# Data on crystals with the rock-salt structure: entropy at 298 K, reflectance at 589 nm and extinction coefficient at 589 nm

All entropy at 298 K, reflectance at 589 nm and extinction coefficient at 589 nm values for the 6 crystals with the rock-salt structure below were calculated in VASP at the PBEsol level.

| crystal | entropy at 298 K (J/(K·mol of atoms)) | reflectance at 589 nm (%) | extinction coefficient at 589 nm |
|---|---|---|---|
| MgO | 14 | 8.31 | 0.00 |
| CdO | 29 | 22.91 | 0.56 |
| MgSe | 33 | 24.00 | 0.00 |
| InTe | 50 | 54.47 | 2.94 |
| PbSe | 50 | 57.70 | 2.91 |
| SnTe | 50 | 73.05 | 5.45 |

In general, a higher reflectance at 589 nm goes along with a higher entropy at 298 K in this set.